This table gives 11 crystals that contain gallium with their maximum zone-centre phonon frequency without LO shift, formation energy, volume per atom and minimum optical phonon frequency, calculated in MACE 0.3.16 with MACE-MPA-0.

| crystal | max. phonon at Γ, no LO shift (cm⁻¹) | formation energy (eV/atom) | volume per atom (Å³) | min. optical phonon at Γ (cm⁻¹) |
|---|---|---|---|---|
| ZnGa2GeO6 (I4/m) | 1107.8 | −1.327 | 11.28 | −325 |
| ZnAlGaSe4 (I-4) | 336.6 | −0.753 | 25.15 | 75 |
| Ta3Nb3Ga2 (Pmm2) | 115.7 | −0.173 | 17.14 | 50 |
| Ti2GaCuS6 (P4/mmm) | 378.7 | −0.299 | 20.27 | −144 |
| AlGa3In2N6 (Cm) | 703.8 | −0.421 | 12.84 | 86 |
| ScTaGa2Pd2 (Pmc2_1) | 247.3 | −0.590 | 16.67 | 67 |
| LiGaC (P6_3/mmc) | 600.8 | 0.235 | 12.88 | −88 |
| GaSbAs2 (R3m) | 222.3 | −0.001 | 28.73 | 16 |
| GaCuSn2O6 (Pmm2) | 668.1 | −1.322 | 12.38 | −155 |
| Hf6GaPb (Pm-3) | 165.5 | −0.084 | 21.33 | 52 |
| Zn3GaAu3Sb (R3m) | 174.6 | −0.055 | 18.98 | 13 |

Volume per atom is largest for GaSbAs2 (28.73 Å³) and smallest for ZnGa2GeO6 (11.28 Å³). Crystals with a larger volume per atom mostly have a lower maximum zone-centre phonon frequency without LO shift, with some exceptions. Compare ZnAlGaSe4 and Ta3Nb3Ga2. ZnAlGaSe4 has a larger volume per atom (25.15 Å³ vs 17.14 Å³), but its maximum zone-centre phonon frequency without LO shift is higher: 336.6 cm⁻¹ vs 115.7 cm⁻¹. Ti2GaCuS6 and ScTaGa2Pd2 give another counterexample. The volume per atom of Ti2GaCuS6, 20.27 Å³, is larger than the 16.67 Å³ of ScTaGa2Pd2, while the maximum zone-centre phonon frequency without LO shift of Ti2GaCuS6, 378.7 cm⁻¹, is higher than the 247.3 cm⁻¹ of ScTaGa2Pd2. Phonon frequencies below zero denote imaginary modes and show that this form of the structure is unstable. These calculations do not show whether all of these crystals can be made. Some exist only on paper.